Films with (110) faces that contain nitrogen: surface energy, electron affinity and band gap

This table covers 10 films with (110) faces that contain nitrogen. For each one it gives the surface energy, electron affinity and band gap. We calculated these with LDA, using VASP.

| crystal | crystal structure | film | surface energy (J/m²) | electron affinity (eV) | band gap (eV) |
|---|---|---|---|---|---|
| Si2N2O(110) | Cmc2_1 | 18.7 Å | 2.112 | 3.2 | 3.716 |
| LiSi2N3(110) | Cmc2_1 | 9.1 Å | 1.992 | 2.2 | 3.604 |
| AlN(110) | zinc blende | 13.8 Å | 2.634 | 3.2 | 2.687 |
| BN(110) | zinc blende | 16.7 Å | 3.483 | 4.5 | 2.427 |
| GaN(110) | zinc blende | 7.9 Å | 2.186 | 4.4 | 1.600 |
| ScAlN2(110) | P4/mmm | 12.8 Å | 1.262 | 2.8 | 1.083 |
| InAlN2(110) | I-42d | 9.9 Å | 2.106 | 4.5 | 1.059 |
| Sc3AlInN5(110) | I4mm | 4.4 Å | 1.245 | 3.3 | 0.764 |
| ScInN2(110) | P4/mmm | 9.0 Å | 1.164 | 3.9 | 0.194 |
| LaLuN2(110) | P4/mmm | 5.0 Å | 0.626 | 2.4 | 0.146 |

The largest band gap belongs to Si2N2O(110), with 3.716 eV. The smallest band gap belongs to LaLuN2(110), with 0.146 eV. In most cases, a larger band gap goes with a higher surface energy. There may be exceptions. Si2N2O(110) and BN(110) go against this trend. The band gap of Si2N2O(110) is larger (3.716 eV against 2.427 eV). But its surface energy is lower (2.112 J/m² against 3.483 J/m²). LiSi2N3(110) and GaN(110) do not follow the trend either. The surface energy of LiSi2N3(110) (1.992 J/m²) is lower than the surface energy of GaN(110) (2.186 J/m²). This is even though the band gap of LiSi2N3(110) (3.604 eV) is larger than that of GaN(110) (1.600 eV). We split the table into two groups. The 3 crystals that contain indium have a mean band gap of 0.672 eV. The others average 2.180 eV.